We ran PBEsol calculations in VASP 6.6.1 on 7 crystals of three elements, and what you see in the table are the resulting longitudinal speed of sound, elastic constant C12 and net spin moment per atom. You get the mean atomic mass straight from the formula, so it isn't a calculated result.

```
crystal   structure  mean atomic mass (u)  longitudinal speed of sound (km/s)  C12 (GPa)  net moment per atom (μB)
HfCr3N4       Pm-3m                  48.8                               7.562     107.35                     1.007
NiAs2O6       P-31m                  33.8                               7.117     159.64                     0.222
Sc2AlCo      P4/mmm                  44.0                               6.079      62.70                     0.134
Fe2CoRh     Heusler                  68.4                               5.779     182.60                     2.148
Fe2Ni3Pt     P4/mmm                  80.5                               5.530     102.19                     1.227
Zn2RhRu     Heusler                  83.7                               5.343     184.67                     0.206
Cs2NiO2      I4/mmm                  71.3                               2.904      19.43                     0.400
```

Knowing the mean atomic mass of a crystal in this table doesn't really tell you much about its elastic constant C12. Among these crystals, Zn2RhRu has the highest elastic constant C12, 184.67 GPa, while Cs2NiO2 has the lowest, 19.43 GPa.